Films that contain chlorine: mean nearest-neighbour distance, minimum direct gap and ionisation energy

The following table contains calculated values of the mean nearest-neighbour distance, minimum direct gap and ionisation energy for 12 films that contain chlorine. The calculations were carried out in VASP with PBEsol.

```
crystal         crystal structure                     film  mean nearest-neighbour distance (Å)  minimum direct gap (eV)  ionisation energy (eV)
NaClO4(001)                  Cmcm                    3.6 Å                               1.6280                     5.91                     7.4
BaCl2(10-10)                    –  14 Å, Cl at the surface                               3.0524                     4.59                     6.9
KClO3(010)                 P2_1/m                    8.4 Å                               1.7349                     5.09                     6.7
InAuCl2(001)                    –   9 Å, Au at the surface                               2.4152                     3.00                     6.4
CsClO3(11-20)                 R3m                   12.7 Å                               1.8258                     5.24                     6.4
Li5BrCl4(010)                Immm                    5.1 Å                               2.4434                     4.90                     6.3
InAgCl2(001)                    –   9 Å, Ag at the surface                               2.6261                     1.99                     6.0
LiInCl2(001)                    –   9 Å, Li at the surface                               2.4163                     2.56                     5.9
LiAgCl2(11-20)               R-3m                    7.4 Å                               2.4313                     2.60                     5.9
Cd2AsCl(11-20)               P3m1                    4.4 Å                               2.5257                     2.03                     5.6
AgCl(10-10)              wurtzite                    3.6 Å                               2.4530                     1.80                     5.6
CsCl(110)               rock salt                    9.8 Å                               3.3275                     4.33                     5.5
```

The lowest ionisation energy is obtained for CsCl(110), with 5.5 eV, and the highest for NaClO4(001), with 7.4 eV. A larger minimum direct gap tends to go with a higher ionisation energy in this table.

This does not hold for CsCl(110) and InAgCl2(001). The minimum direct gap of CsCl(110) is larger (4.33 eV against 1.99 eV), but its ionisation energy is lower (5.5 eV against 6.0 eV). The 3 crystals that contain oxygen have a mean ionisation energy of 6.8 eV, the others one of 6.0 eV.